Films with (110) faces compared by minimum direct gap and electron affinity

Below are 12 films with (110) faces. For each, the table gives minimum direct gap and electron affinity, calculated with MS2 in VASP 6.6.1. All structures come from an earlier relaxation with r2SCAN.

```
crystal      crystal structure    film  minimum direct gap (eV)  electron affinity (eV)
CaSe(110)            rock salt   8.3 Å                    2.488                    2.10
Na2Se(110)        antifluorite  14.5 Å                    2.564                    2.27
MgO(110)           zinc blende  11.4 Å                    3.355                    2.42
Pb2SeS(110)             P4/mmm   6.0 Å                    1.678                    2.85
YAsO4(110)            I4_1/amd   5.0 Å                    4.031                    3.71
NbBiO4(110)             Cmc2_1   7.6 Å                    2.878                    4.22
CdSe(110)          zinc blende  11.0 Å                    1.528                    4.30
InSb(110)          zinc blende   6.9 Å                    0.912                    4.48
HgTe(110)          zinc blende  13.8 Å                    0.423                    4.54
SnS2(110)                I-42d   9.7 Å                    2.006                    4.74
InN(110)           zinc blende  10.6 Å                    0.485                    4.79
HfSnS4(110)               Imma  10.4 Å                    1.429                    4.98
```

Minimum direct gap spans from 0.423 eV for HgTe(110) to 4.031 eV for YAsO4(110). So YAsO4(110) has the largest minimum direct gap and HgTe(110) the smallest minimum direct gap. Look at minimum direct gap and electron affinity side by side. A larger minimum direct gap usually comes with a smaller electron affinity. Not every crystal fits. YAsO4(110) has a larger minimum direct gap than CaSe(110) (4.031 eV against 2.488 eV), but a larger electron affinity (3.71 eV against 2.10 eV). This is not the only exception. HfSnS4(110) has a larger minimum direct gap than HgTe(110), at 1.429 eV against 0.423 eV. But the electron affinity of HfSnS4(110) is larger than that of HgTe(110): 4.98 eV compared with 4.54 eV. A mean minimum direct gap of 3.421 eV holds for the 3 crystals that contain oxygen. The remaining crystals average 1.501 eV.